### Band gaps of crystals that contain fluorine

Calculations with HSE06 in the unnamed code supply the band gaps of 13 crystals that contain fluorine, which the following table sets side by side. Before these calculations, r2SCAN relaxes the crystal structures. One column, the mean atomic mass, stands apart: the formula determines it, not the calculations.

```
crystal                    band gap (eV)  mean atomic mass (u)
BaF2 (P-62m)                        8.42                    58
ZrNiF6 (Fm-3m)                      6.36                    33
RbZnF3 (cubic perovskite)           6.35                    42
CdF2 (fluorite)                     5.21                    50
Li4Co3OF8 (Cm)                      3.83                    23
MnNiF6 (R-3)                        3.55                    28
ZnIn2F4 (I4/mmm)                    3.42                    53
In2CoF4 (I4/mmm)                    2.99                    52
ZrSF2 (P4/mmm)                      2.07                    40
SnSF2 (P4/mmm)                      0.00                    47
NiAuF6 (P-3)                        0.00                    46
ZrCuF6 (Fm-3m)                      0.00                    34
CrIn2F4 (I4/mmm)                    0.00                    51
```

This set of crystals reveals no clear connection between the band gap and the mean atomic mass.